Computed minimum direct gap and effective electron mass across crystals of three elements

Calculations with PBE in FLEUR gave the minimum direct gap and effective electron mass shown here. The set covers 14 crystals of three elements. The input structures had been relaxed with r2SCAN first. The mean atomic mass was not computed in these runs. It is set by the composition.

| crystal | structure | minimum direct gap (eV) | mean atomic mass (u) | electron mass (mₑ) |
|---|---|---|---|---|
| ZrSO | half-Heusler | 1.6 | 46 | 0.47 |
| ScInN2 | P4/mmm | 0.8 | 47 | 0.11 |
| CaHfO3 | cubic perovskite | 3.9 | 53 | 0.51 |
| BaZrO3 | cubic perovskite | 3.4 | 55 | 0.50 |
| MgZnSe2 | R-3m | 0.7 | 62 | 0.22 |
| NaAsSe2 | R-3m | 1.3 | 64 | 0.15 |
| KAgBr2 | P-3m1 | 2.4 | 77 | 0.30 |
| CsNaSe | half-Heusler | 1.9 | 78 | 0.30 |
| HfSnC2 | P-4m2 | 1.0 | 80 | 0.31 |
| BaAg2S2 | I4/mmm | 1.0 | 83 | 0.18 |
| PbClF | P4/nmm | 3.5 | 87 | 0.44 |
| InTlS2 | R-3m | 1.2 | 96 | 0.25 |
| TlBiS2 | R-3m | 0.5 | 119 | 0.17 |
| CdPbSe2 | P-4m2 | 1.1 | 119 | 0.30 |

A larger minimum direct gap usually goes with a larger effective electron mass in this table. Compare NaAsSe2 and HfSnC2. NaAsSe2 has the larger minimum direct gap, 1.3 eV against 1.0 eV. Its effective electron mass, 0.15 mₑ, is still smaller than the 0.31 mₑ of HfSnC2. One more exception concerns ScInN2 and TlBiS2. The minimum direct gap is 0.8 eV for ScInN2 and 0.5 eV for TlBiS2, so it is larger for ScInN2. The effective electron mass is 0.11 mₑ for ScInN2 and 0.17 mₑ for TlBiS2. So ScInN2 has the smaller effective electron mass here as well.